A table of distance to the site's neighbours and substitution energy for point defects in crystals that contain silicon

What we had here were 10 point defects in crystals that contain silicon, and for each of them we calculated the distance to the site's neighbours and substitution energy with PET-OMat-S, using UPET.

| crystal | crystal structure | defect | mean distance to neighbours (Å) | substitution energy (eV) |
|---|---|---|---|---|
| CoSi2 | fluorite | In-doped, cell of 48 atoms | 2.668 | 3.90 |
| FeCo2Si | Heusler | Ni-doped, cell of 32 atoms | 2.466 | 0.06 |
| Si5Ge2Sn | P3m1 | Ga-doped, cell of 32 atoms | 2.416 | 0.04 |
| PdPt3Si4 | Pm | Al-doped, cell of 32 atoms | 2.650 | -0.77 |
| NiPtSi2 | Pmn2_1 | Co-doped, cell of 32 atoms | 2.578 | -0.19 |
| Sc2Si2O7 | C2/m | Hf-doped, cell of 33 atoms | 2.097 | 0.96 |
| Mg2SiSnN4 | I-4 | Cu-doped, cell of 32 atoms | 2.120 | 3.22 |
| SiGe5 | C222_1 | Bi-doped, cell of 24 atoms | 2.735 | 0.96 |
| ZrHfTi2Si8 | Cm | As-doped, cell of 24 atoms | 2.599 | 0.48 |
| SiGe7 | Amm2 | C-doped, cell of 32 atoms | 2.107 | 2.22 |

Knowing the substitution energy of a crystal in this set told us little about its distance to the site's neighbours. Of all the crystals, In-doped CoSi2 had the highest substitution energy, 3.90 eV, and Al-doped PdPt3Si4 had the lowest substitution energy, -0.77 eV. The defects were neutral, and their energies were for atoms exchanged with the pure elements.